# Calculated distance to the site's neighbours and change in volume per atom of point defects in crystals that contain sulfur

The table below gives the distance to the site's neighbours and change in volume per atom of 9 point defects in crystals that contain sulfur, as calculated with PBEsol in the unnamed code.

| crystal | crystal structure | defect | mean distance to neighbours (Å) | change in volume (%) |
|---|---|---|---|---|
| LaGaS2O | Pbcm | As-doped, cell of 40 atoms | 2.327 | 4.2 |
| IrS2 | Pnma | P-doped, cell of 48 atoms | 2.338 | -0.2 |
| Zn2AlCuS4 | I-42m | Ge-doped, cell of 40 atoms | 2.413 | 1.0 |
| ZnS | R3m | Ge-doped, cell of 40 atoms | 2.425 | 0.8 |
| CdHgSeS | Pmm2 | P-doped, cell of 32 atoms | 2.464 | -0.3 |
| AlAgS2 | P3m1 | 25% Se | 2.475 | 4.1 |
| Cu2ZnSnS4 | I-42m | Au-doped, cell of 40 atoms | 2.502 | 1.2 |
| SnS2 | Fd-3m | 6.25% Mg | 2.604 | -0.4 |
| Ag2GeTeS2 | Imm2 | 25% Cd | 2.623 | 2.4 |

For the crystals listed, knowledge of the distance to the site's neighbours gives little indication of the change in volume per atom. A similar distance to the site's neighbours, 2.464 Å for P-doped CdHgSeS and 2.475 Å for AlAgS2 with 25% Se, is accompanied here by a distinct difference in change in volume per atom, -0.3 % as compared with 4.1 %. Of the crystals in the table, Ag2GeTeS2 with 25% Cd has the largest distance to the site's neighbours, at 2.623 Å, and As-doped LaGaS2O the smallest, at 2.327 Å.